## Computed formation energy, density and volume per atom for crystals of three elements

The table lists the formation energy, density and volume per atom of 8 crystals of three elements, calculated with PBE in VASP. The values of mean atomic mass derive from the composition, not from the calculations.

| crystal | formation energy (eV/atom) | mean atomic mass (u) | density (g/cm³) | volume per atom (Å³) |
|---|---|---|---|---|
| Na2GeO3 (Cmc2_1) | -1.7994 | 27.77 | 3.161 | 14.59 |
| NbVO4 (P-4m2) | -2.3795 | 34.64 | 5.605 | 10.26 |
| Zn3SnSe4 (P4/mmm) | -0.3683 | 78.84 | 6.078 | 21.54 |
| Nb4Ni3P8 (P-4m2) | -0.6471 | 53.03 | 6.253 | 14.08 |
| CdSnSe2 (R-3m) | -0.4505 | 97.27 | 6.259 | 25.80 |
| BaGa4Cu3 (P4/mmm) | -0.1941 | 75.86 | 6.501 | 19.38 |
| Pd2SiGe (Pmc2_1) | -0.4749 | 78.39 | 8.226 | 15.82 |
| KAu4Sn2 (I4/mcm) | -0.2495 | 152.06 | 10.259 | 24.61 |

Among the crystals listed, CdSnSe2 has the largest volume per atom (25.80 Å³) and NbVO4 the smallest (10.26 Å³). In general, the volume per atom is larger where the mean atomic mass is higher, although the trend is not strict.

NbVO4 and Na2GeO3 run against this tendency. The mean atomic mass of NbVO4 is higher (34.64 u against 27.77 u), yet its volume per atom is smaller (10.26 Å³ against 14.59 Å³). A mean volume per atom of 23.98 Å³ is found for the 3 entries that contain tin, as against 14.83 Å³ for the others.